# A look at crystals with the zinc-blende structure through their maximum zone-centre phonon frequency without LO shift, lattice parameter a and Fermi velocity

What follows is a table of 6 crystals with the zinc-blende structure. For each, the maximum zone-centre phonon frequency without LO shift, lattice parameter a and Fermi velocity come from calculations with LDA, carried out in GPAW 26.7.0.

```
crystal,"max. phonon at Γ, no LO shift (cm⁻¹)",a (Å),mean Fermi velocity (×10⁵ m/s)
GePb,186,6.2394,8.432
ZrN,497,4.8750,6.694
TaC,660,4.7546,6.879
ZnN,444,4.4442,4.830
VN,558,4.3459,2.495
CoN,669,4.1729,5.127
```

Of all the crystals in the table, GePb has the largest lattice parameter a, at 6.2394 Å, and CoN has the smallest, at 4.1729 Å. The lattice parameter a and the Fermi velocity are broadly linked, in that crystals with a larger lattice parameter a mostly show a higher Fermi velocity. One exception is ZrN. Its lattice parameter a of 4.8750 Å is larger than the 4.7546 Å of TaC, but its Fermi velocity, at 6.694 ×10⁵ m/s, is lower than that of TaC, at 6.879 ×10⁵ m/s.